Films that contain boron compared by mean nearest-neighbour distance, electron affinity and band gap

Below are the mean nearest-neighbour distance, electron affinity and band gap of 6 films that contain boron. They come from HSE06 calculations in VASP 6.6.1.

```json
[
  {"crystal": "Al2BAs3(010)", "crystal structure": "Imm2", "film": "11.4 Å", "mean nearest-neighbour distance (Å)": 2.223, "electron affinity (eV)": 3.8, "band gap (eV)": 1.261},
  {"crystal": "Mg3BN3(110)", "crystal structure": "P4/mmm", "film": "4.4 Å", "mean nearest-neighbour distance (Å)": 1.743, "electron affinity (eV)": 2.8, "band gap (eV)": 2.027},
  {"crystal": "AlBPN(11-20)", "crystal structure": "P3m1", "film": "9.5 Å", "mean nearest-neighbour distance (Å)": 1.712, "electron affinity (eV)": 3.1, "band gap (eV)": 2.415},
  {"crystal": "GaBN2(11-20)", "crystal structure": "P3m1", "film": "8.6 Å", "mean nearest-neighbour distance (Å)": 1.600, "electron affinity (eV)": 2.5, "band gap (eV)": 3.334},
  {"crystal": "ScBN2(11-20)", "crystal structure": "P3m1", "film": "9.1 Å", "mean nearest-neighbour distance (Å)": 1.599, "electron affinity (eV)": 1.2, "band gap (eV)": 1.766},
  {"crystal": "AlBN2(11-20)", "crystal structure": "R3m", "film": "8.5 Å", "mean nearest-neighbour distance (Å)": 1.589, "electron affinity (eV)": 2.0, "band gap (eV)": 3.766}
]
```

In most cases, a larger electron affinity goes with a larger mean nearest-neighbour distance. Compare AlBPN(11-20) with Mg3BN3(110). The electron affinity of AlBPN(11-20) is larger, at 3.1 eV against 2.8 eV. But its mean nearest-neighbour distance is smaller, at 1.712 Å against 1.743 Å. For the 3 crystals that contain aluminium, the electron affinity averages 3.0 eV. The remaining crystals average 2.2 eV. The largest electron affinity in the table belongs to Al2BAs3(010) (3.8 eV). The smallest electron affinity belongs to ScBN2(11-20) (1.2 eV).